For 7 oxygen-doped crystals, PBE calculations in CP2K 2026.2 yield the maximum gap near the Fermi level and substitution energy shown in the table.

```
crystal	crystal structure	defect	max. gap near the Fermi level (eV)	substitution energy (eV)
Sc4In3N7	C2/m	O-doped, cell of 28 atoms	1.44	-2.384
Al5GaN6	Cm	O-doped, cell of 36 atoms	2.96	-0.209
Li4Br3Cl	Pm-3m	O-doped, cell of 32 atoms	5.04	1.777
GaN	Cmc2_1	O-doped, +1.5% biaxial strain in the (11-20) plane, cell of 32 atoms	1.28	-0.958
Mg2SiGeN4	Pc	O-doped, cell of 32 atoms	2.61	-0.574
Si3Ge3N8	Pm	O-doped, cell of 28 atoms	2.04	-0.035
Hf2SN2	P6_3/mmc	O-doped, cell of 30 atoms	1.08	-1.788
```

The substitution energy and the maximum gap near the Fermi level mostly increase together across the table. One exception is O-doped GaN compared with O-doped Sc4In3N7. Its substitution energy is higher (-0.958 eV against -2.384 eV), while its maximum gap near the Fermi level is smaller (1.28 eV against 1.44 eV).

The defects carry no charge. Their energies assume that atoms are exchanged with the pure elements.